### Worked example: band gaps of crystals of space group P3m1

Let us work through a set of 10 crystals of space group P3m1. Their band gaps were calculated with VASP at the HSE03 level and are listed below. The atomic positions and cell shapes were taken from a relaxation with PBE. The mean atomic mass listed here follows from the formula and does not depend on the calculations.

```
crystal     mean atomic mass (u)  band gap (eV)
ZnCdTeSe                    96.1            0.5
AlIn2Sb2As                  95.8            0.0
In3AsP2                     80.2            0.6
Al2GaSb2As                  73.7            0.6
In2PN                       68.7            0.0
Zn2SeS                      60.4            2.3
Al3Ga3As5P                  58.0            1.4
HfSiC2                      57.6            1.7
Si2Ge                       42.9            0.6
SiC2                        17.4            2.0
```

Splitting the table helps here. The 3 crystals that contain indium average 0.2 eV in band gap, while the rest average 1.3 eV. As a rule, a larger band gap tends to come with a lower mean atomic mass in this table, though not in every case. An exception appears with Zn2SeS and Si2Ge. Although Zn2SeS has the larger band gap (2.3 eV against 0.6 eV), its mean atomic mass of 60.4 u is higher than the 42.9 u of Si2Ge.